# Computed lattice parameter a and density across crystals of space group I4/mcm that contain germanium

Below are 6 crystals of space group I4/mcm that contain germanium with their lattice parameter a and density, as calculated using SevenNet with SevenNet-0.

```
crystal   a (Å)  density (g/cm³)
FeGe2    4.9673            7.701
Ir3Ge    5.3544           18.587
Pd3Ge    5.4605           10.563
Pt3Ge    5.5785           17.372
PdGe2    6.0307            8.068
Hf2Ge    6.6417           12.226
```

Density and lattice parameter a do not appear to be related in any clear way here. At the top of the lattice parameter a range sits Hf2Ge with 6.6417 Å. At the bottom is FeGe2 with 4.9673 Å.